**Point defects in crystals that contain niobium: maximum shift of a host atom and outward shift of the neighbours**

The table lists maximum shift of a host atom and outward shift of the neighbours for 10 point defects in crystals that contain niobium, calculated with PBEsol in the unnamed plane-wave code.

```
crystal,crystal structure,defect,max. shift of a host atom (Å),mean outward shift of neighbours (Å)
TaNbC2,R-3m,"C vacancy, cell of 27 atoms",0.10,0.098
Nb3Ga,Pm-3n,"Ga vacancy, cell of 31 atoms",0.01,0.000
TaNbAsP,Imm2,"Nb vacancy, cell of 35 atoms",0.12,-0.035
Nb,I4/mmm,"Nb vacancy, +1.5% biaxial strain in the (001) plane, cell of 31 atoms",0.13,-0.037
NbP,I4_1md,"P-on-Nb antisite, cell of 36 atoms",0.08,0.001
TiTa2Nb2N5,I4/mmm,"N vacancy (next to 2 Ta and 4 Ti), cell of 49 atoms",0.09,0.062
Nb3Ru,P4/mmm,"Ru vacancy, cell of 31 atoms",0.05,-0.044
NbWMo,P3m1,"W-on-Nb antisite, cell of 27 atoms",0.02,-0.015
NbW3,P4/mmm,"Nb-on-W antisite (next to 8 W), cell of 32 atoms",0.02,0.017
NbNiSi,half-Heusler,"Nb-on-Ni antisite, cell of 24 atoms",0.12,0.085
```

Of all entries, the C vacancy in TaNbC2 shows the largest outward shift of the neighbours (0.098 Å) and the Ru vacancy in Nb3Ru the smallest (-0.044 Å). Sorting the entries by outward shift of the neighbours does not produce any clear trend in maximum shift of a host atom.